# Computed maximum shift of a host atom, defect formation energy and density of states near the Fermi level for point defects in crystals that contain copper

The table below lists the calculated maximum shift of a host atom, defect formation energy and density of states near the Fermi level of 10 point defects in crystals that contain copper. All values were obtained with PBEsol in VASP 6.6.1.

\begin{tabular}{lrrrrr}
\hline
crystal & crystal structure & defect & max. shift of a host atom (Å) & defect formation energy (eV) & DOS within 0.4 eV of the Fermi level (states/eV per atom) \\
\hline
La2CuPdSb4 & P-4m2 & Sb-on-Cu antisite, cell of 32 atoms & 0.386 & 0.80 & 0.4 \\
NbAlCuRu & Pmmm & Cu vacancy, cell of 31 atoms & 0.081 & 0.93 & 0.6 \\
NiCuSi & half-Heusler & Si vacancy, cell of 23 atoms & 0.028 & 3.21 & 0.5 \\
AlCoCu & P3m1 & Co vacancy, cell of 26 atoms & 0.146 & 1.27 & 0.8 \\
Al8Cu3Pt & C222 & Al vacancy (next to 11 Al, 2 Cu and 2 Pt), cell of 35 atoms & 0.115 & 1.62 & 0.4 \\
TaAl7CuMo2 & Cm & Mo vacancy (next to 9 Al and 3 Cu), cell of 32 atoms & 0.233 & 0.88 & 0.4 \\
Al9CuAgIr & P4mm & C interstitial, cell of 25 atoms & 0.564 & 0.79 & 0.3 \\
Al2Cu & Cmmm & Al-on-Cu antisite, cell of 36 atoms & 0.178 & 0.26 & 0.3 \\
Cu2NF & P-4m2 & Cu vacancy, cell of 31 atoms & 0.267 & 1.19 & 0.4 \\
AlCu3 & Pmmm & Al vacancy, cell of 31 atoms & 0.092 & 1.69 & 0.3 \\
\hline
\end{tabular}

Among these crystals, the C interstitial in Al9CuAgIr has the largest maximum shift of a host atom at 0.564 Å, while the Si vacancy in NiCuSi has the smallest at 0.028 Å. In general, the maximum shift of a host atom is smaller where the defect formation energy is higher, although the trend is not strict. The trend does not hold for the Sb-on-Cu antisite in La2CuPdSb4 and the Al-on-Cu antisite in Al2Cu. Although the defect formation energy of the Sb-on-Cu antisite in La2CuPdSb4, 0.80 eV, is higher than that of the Al-on-Cu antisite in Al2Cu, 0.26 eV, its maximum shift of a host atom is larger, at 0.386 Å against 0.178 Å.

The defects are neutral, and their energies refer to atoms exchanged with the pure elements.